# The elastic constant C44, elastic constant C11 and maximum zone-centre phonon frequency without LO shift of crystals of space group P3m1 that contain sulfur

This table holds calculated values of the elastic constant C44, elastic constant C11 and maximum zone-centre phonon frequency without LO shift for 10 crystals of space group P3m1 that contain sulfur, obtained with PET-OMat-S in UPET 0.3.1.

```
crystal     C44 (GPa)  C11 (GPa)  max. phonon at Γ, no LO shift (cm⁻¹)
Pb2SeS             11       48.3                                150.84
Cd2TeS             11       60.8                                240.01
Mg6TeS5            16       74.4                                383.91
Mn2SeS             16       74.8                                267.43
MgHgS2             17       78.4                                313.37
Zn6Te2Se3S         21       89.9                                297.46
CdCu3S4            10       90.6                                308.82
Be3HgTe2S2         28       94.3                                597.92
ZnCuS2             18      104.8                                307.80
Zn2Be2SeS3         33      122.2                                587.23
```

On the whole, the maximum zone-centre phonon frequency without LO shift rises with the elastic constant C11, with some exceptions. The tendency does not hold for Zn6Te2Se3S and Mg6TeS5. With 89.9 GPa against 74.4 GPa, Zn6Te2Se3S has the higher elastic constant C11, yet its maximum zone-centre phonon frequency without LO shift is lower: 297.46 cm⁻¹ against 383.91 cm⁻¹. Another exception appears with ZnCuS2 and MgHgS2. The elastic constant C11 of ZnCuS2 is higher, 104.8 GPa compared with 78.4 GPa for MgHgS2, but its maximum zone-centre phonon frequency without LO shift (307.80 cm⁻¹) is lower than that of MgHgS2 (313.37 cm⁻¹). The maximum zone-centre phonon frequency without LO shift is highest for Be3HgTe2S2, at 597.92 cm⁻¹, and lowest for Pb2SeS, at 150.84 cm⁻¹.